### Point defects in crystals that contain selenium: maximum gap near the Fermi level and defect formation energy

We now look at 12 point defects in crystals that contain selenium. Their maximum gap near the Fermi level and defect formation energy, as given below, come from PBE+D3(BJ) calculations carried out in VASP.

```
crystal      crystal structure                                             defect  max. gap near the Fermi level (eV)  defect formation energy (eV)
SbSeI                     Pnma                   F interstitial, cell of 25 atoms                                0.74                         -1.43
Hf2Se3S                  P-3m1   S-on-Se antisite (site 1 of 3), cell of 36 atoms                                0.29                         -0.54
WMo3SeS7                  P3m1                 Mo-on-W antisite, cell of 48 atoms                                0.60                         -0.20
GaInSe2                  P-6m2                In-on-Ga antisite, cell of 32 atoms                                0.42                          0.17
ScSb3Te4Se2                 Pm  Sb-on-Te antisite (site 1 of 4), cell of 30 atoms                                0.49                          0.63
Al2TeSe                    R3m                  Al interstitial, cell of 53 atoms                                0.69                          1.60
SnSeS                     P3m1                        S vacancy, cell of 26 atoms                                0.30                          1.81
Ga4Se3S                   P3m1                  Cu interstitial, cell of 33 atoms                                0.71                          1.99
WSeS                     P-6m2                   S interstitial, cell of 25 atoms                                0.55                          2.72
Ga8Se7S                   P3m1         Se vacancy (site 7 of 7), cell of 47 atoms                                0.36                          2.78
WMoSe2S2                 P-6m2                   S interstitial, cell of 25 atoms                                0.39                          2.96
W3MoSe5S3                 P3m1          S vacancy (site 2 of 3), cell of 35 atoms                                0.53                          3.67
```

Among these crystals, the F interstitial in SbSeI has the largest maximum gap near the Fermi level, at 0.74 eV, and the S-on-Se antisite in Hf2Se3S the smallest maximum gap near the Fermi level, at 0.29 eV. For this set of crystals, the defect formation energy and the maximum gap near the Fermi level vary without any clear link between them.

For these energies, the defects are neutral and the pure elements serve as the source and sink of atoms.